## Computed density, mean nearest-neighbour distance and effective hole mass for crystals that contain selenium

Below are calculated values for 8 crystals that contain selenium. The table gives the density, mean nearest-neighbour distance and effective hole mass, computed with PBEsol in VASP. The mean atomic mass column is not computed. It is fixed by the chemical formula.

```
crystal        structure  density (g/cm³)  mean nearest-neighbour distance (Å)  hole mass (mₑ)  mean atomic mass (u)
Cd6TeSe5              R3            5.678                                2.650           0.163                  99.7
Zn4HgSe2S3           R3m            5.487                                2.364           0.318                  71.6
GaInTl2Se4         I-42m            7.184                                2.683           0.450                 113.6
Mg4Ga2Ag2Se7S         Pm            4.340                                2.435           0.472                  64.8
Be2HgSeS2           Imm2            5.553                                2.191           0.710                  60.3
LuAlGa2Se6            R3            6.024                                2.536           0.721                  81.5
Sn4Se3S5              Cm            4.951                                2.608           0.919                  72.7
B2Se3             P3_121            4.091                                1.946           1.474                  51.7
```

In general, a larger mean nearest-neighbour distance goes with a higher mean atomic mass. Mg4Ga2Ag2Se7S and Zn4HgSe2S3 break the tendency. With 2.435 Å, Mg4Ga2Ag2Se7S has a larger mean nearest-neighbour distance than Zn4HgSe2S3, which has 2.364 Å. Yet the mean atomic mass of Mg4Ga2Ag2Se7S, 64.8 u, is lower than that of Zn4HgSe2S3, 71.6 u. GaInTl2Se4 has the largest mean nearest-neighbour distance in the table, 2.683 Å. B2Se3 has the smallest, 1.946 Å.